# Distance to the site's neighbours, change in volume per atom and density of states near the Fermi level across a set of point defects in crystals that contain lead

For 10 point defects in crystals that contain lead, we calculated the distance to the site's neighbours, change in volume per atom and density of states near the Fermi level with r2SCAN in VASP, and the results are listed in the table.

<table>
<tr><th>crystal</th><th>crystal structure</th><th>defect</th><th>mean distance to neighbours (Å)</th><th>change in volume (%)</th><th>DOS within 0.4 eV of the Fermi level (states/eV per atom)</th></tr>
<tr><td>Pt3Pb</td><td>Cu3Au type</td><td>Sb-doped, cell of 32 atoms</td><td>2.856</td><td>−0.4</td><td>0.33</td></tr>
<tr><td>Ge8Pb3C</td><td>Pm</td><td>12.5% P</td><td>2.405</td><td>−2.6</td><td>0.31</td></tr>
<tr><td>GeSnPb2</td><td>R3m</td><td>25% Sb</td><td>2.987</td><td>3.5</td><td>0.23</td></tr>
<tr><td>La5Pb3</td><td>P6_3/mcm</td><td>16.7% Cd</td><td>3.594</td><td>−0.5</td><td>1.02</td></tr>
<tr><td>CaPbBi2</td><td>P4/mmm</td><td>12.5% Ag</td><td>3.401</td><td>−1.5</td><td>0.45</td></tr>
<tr><td>GePb2C</td><td>R3m</td><td>14.3% N</td><td>2.423</td><td>0.5</td><td>0.29</td></tr>
<tr><td>SrNb2PbO6</td><td>P4/mmm</td><td>P-doped, cell of 30 atoms</td><td>2.330</td><td>3.9</td><td>0.28</td></tr>
<tr><td>Si3Pb3N8</td><td>C2</td><td>12.5% S</td><td>2.256</td><td>11.0</td><td>0.18</td></tr>
<tr><td>Ag5Pb2O6</td><td>P-31m</td><td>16.7% Al</td><td>1.956</td><td>−4.5</td><td>0.08</td></tr>
<tr><td>NbPb2</td><td>P6_222</td><td>16.7% Mo</td><td>3.128</td><td>−0.7</td><td>0.58</td></tr>
</table>

If we sort the table by density of states near the Fermi level, La5Pb3 with 16.7% Cd comes out on top with 1.02 states/eV per atom and Ag5Pb2O6 with 16.7% Al at the bottom with 0.08 states/eV per atom. On the whole, distance to the site's neighbours and density of states near the Fermi level move in the same direction here. Crystals with a larger distance to the site's neighbours mostly show a higher density of states near the Fermi level. A counterexample is GeSnPb2 with 25% Sb, which has a larger distance to the site's neighbours than Ge8Pb3C with 12.5% P (2.987 Å against 2.405 Å) and still a density of states near the Fermi level that is lower (0.23 states/eV per atom against 0.31 states/eV per atom).